Here we have 14 films that contain lanthanum, and for each one the table lists the work function and density of states near the Fermi level, which we calculated with LDA in CP2K 2026.2. Just so it's clear, the relaxation of the structures was done earlier, with PBEsol.

```
crystal            crystal structure                    film  work function (eV)  DOS within 0.2 eV of the Fermi level (states/eV per atom)
LaTiGe2(001)                    Cmcm                   8.3 Å               3.516                                                       1.08
LaMg2Ni(001)                    Cmcm                   8.2 Å               3.323                                                       0.70
La5Al3Ga2Ge5(110)                  –  8 Å, Ga at the surface               3.740                                                       0.46
La5Al3Ge5Sn2(110)                  –  8 Å, Sn at the surface               3.838                                                       0.45
La5Al3In2Ge5(110)                  –  8 Å, In at the surface               3.871                                                       0.49
LaAl4Co(001)                    Pmma                   6.9 Å               3.385                                                       0.89
LaNi2SiGe(110)                  I4mm                   4.1 Å               3.913                                                       0.78
La5As4P(100)                    Immm                   8.6 Å               3.427                                                       0.16
LaCuO3(11-20)                   R-3c                   8.2 Å               6.435                                                       0.44
LaCoSi(100)                   P4/nmm                  10.0 Å               3.193                                                       0.56
LaMn2Si2(101)                 I4/mmm                   3.7 Å               4.831                                                       1.02
LaAlGe(110)                        –  8 Å, Al at the surface               3.744                                                       0.49
LaIn3(111)                Cu3Au type                   5.4 Å               3.651                                                       0.54
LaCo2P2(101)                  I4/mmm                   7.1 Å               4.495                                                       0.61
```

Knowing the work function of a crystal in this table doesn't really tell you much about its density of states near the Fermi level. Compare LaAl4Co(001) and La5As4P(100). Their work function is nearly the same, 3.385 eV and 3.427 eV, but their density of states near the Fermi level differs clearly, 0.89 states/eV per atom against 0.16 states/eV per atom. Among these crystals, LaCuO3(11-20) has the largest work function, 6.435 eV, while LaCoSi(100) has the smallest, 3.193 eV.